PBE calculations in GPAW 26.7.0 gave the formation energy and mean nearest-neighbour distance listed here for 12 crystals of two elements.

```
crystal     structure  formation energy (eV/atom)  mean nearest-neighbour distance (Å)
MgO            P6_3mc                      -2.591                                1.994
Zr5Si3       P6_3/mcm                      -0.839                                2.748
LaGa2          P6/mmm                      -0.693                                2.792
Ni2P            P-62m                      -0.479                                2.262
CaMg2        P6_3/mmc                      -0.117                                3.250
Ti2Co    antifluorite                      -0.047                                2.511
AlAg3           Fm-3m                      -0.041                                2.816
Hg3Bi2          P-3m1                       0.027                                3.114
Ti7Nb2          P-6m2                       0.043                                2.715
AsTe        rock salt                       0.096                                2.962
AlW            P4/mmm                       0.098                                2.717
ZrBe5             R32                       0.335                                2.333
```

In mean nearest-neighbour distance, the table spanned 1.994 Å (MgO) to 3.250 Å (CaMg2). The mean nearest-neighbour distance and the formation energy did not follow each other in any clear way here.